The band gaps of crystals that contain oxygen

The table below lists the band gaps of 15 crystals that contain oxygen, calculated with r2SCAN in VASP 6.6.1. The crystal structures used in these calculations had previously been relaxed with PBE. The mean atomic mass requires no calculation. It is obtained from the formula of each crystal.

| crystal | structure | mean atomic mass (u) | band gap (eV) |
|---|---|---|---|
| ZrFePb2O6 | Fm-3m | 65.75 | 0.0 |
| NaNb2FeO6 | P4/mmm | 36.06 | 0.0 |
| TiRuPb2O6 | Pmm2 | 65.93 | 0.0 |
| MnSnAs2O8 | C2/m | 37.62 | 0.5 |
| LiPtClO6 | P312 | 37.05 | 1.2 |
| HfWO5 | Pmn2_1 | 63.19 | 1.2 |
| NbInPb2O6 | P4/mmm | 71.81 | 1.3 |
| KAgH2O2 | Pm | 30.16 | 1.4 |
| CsAgO | I4/mmm | 85.59 | 1.8 |
| LuY2ClO4 | P4/mmm | 56.53 | 2.0 |
| K2TaNbO6 | Pmm2 | 44.80 | 2.2 |
| HfSnO4 | I4_1md | 60.20 | 2.7 |
| SrHfO3 | cubic perovskite | 62.82 | 4.3 |
| HfO2 | Pca2_1 | 70.16 | 4.8 |
| NaCNO | R3m | 16.25 | 4.9 |

Although the mean atomic mass of HfWO5 (63.19 u) is close to that of SrHfO3 (62.82 u), the two differ markedly in band gap, with 1.2 eV and 4.3 eV. There is no evident relation in this table between the mean atomic mass of a crystal and its band gap.